# Point defects in crystals that contain lithium: calculated maximum atomic spin moment and outward shift of the neighbours

For 11 point defects in crystals that contain lithium, the maximum atomic spin moment and outward shift of the neighbours were calculated with PBEsol, using the unnamed code. The results are given in the table below.

```
crystal     crystal structure                                                     defect  max. spin moment of an atom (μB)  mean outward shift of neighbours (Å)
Li3FeCo2O6               C2/m  O vacancy (next to 2 Co, 1 Fe and 3 Li), cell of 35 atoms                              3.61                                 0.022
LiMnAs                 P4/nmm                        Li-on-As antisite, cell of 24 atoms                              3.35                                 0.040
LiCr3O8                  Pnnm                 Cr vacancy (4-fold site), cell of 47 atoms                              2.03                                -0.158
Li3TaO4                Pmn2_1                        Li-on-Ta antisite, cell of 32 atoms                              1.10                                -0.214
LiNiP2O7                   C2                                P vacancy, cell of 32 atoms                              1.08                                -0.164
Li2VAlO4                 Pmmn                         Li-on-V antisite, cell of 32 atoms                              1.05                                 0.105
KLiTa2O6                   R3                 Ta vacancy (site 1 of 2), cell of 29 atoms                              0.98                                 0.372
NaLiTaNbO6                 R3                               Ta vacancy, cell of 39 atoms                              0.87                                 0.374
Li2TaNbO6                  R3                        Li-on-Ta antisite, cell of 40 atoms                              0.82                                 0.084
Li2SnN2                 P-3m1                               Sn vacancy, cell of 44 atoms                              0.38                                 0.154
Li5TaO5                  C2/m                 Li vacancy (site 1 of 3), cell of 32 atoms                              0.11                                 0.115
```

The outward shift of the neighbours is largest for the Ta vacancy in NaLiTaNbO6, at 0.374 Å, and smallest for the Li-on-Ta antisite in Li3TaO4, at -0.214 Å. On the whole, a larger maximum atomic spin moment goes together with a smaller outward shift of the neighbours in this table. The tendency does not hold for every pair. For the O vacancy in Li3FeCo2O6, the maximum atomic spin moment is larger than for the Li-on-Ta antisite in Li3TaO4 (3.61 μB and 1.10 μB), but the outward shift of the neighbours is larger (0.022 Å and -0.214 Å).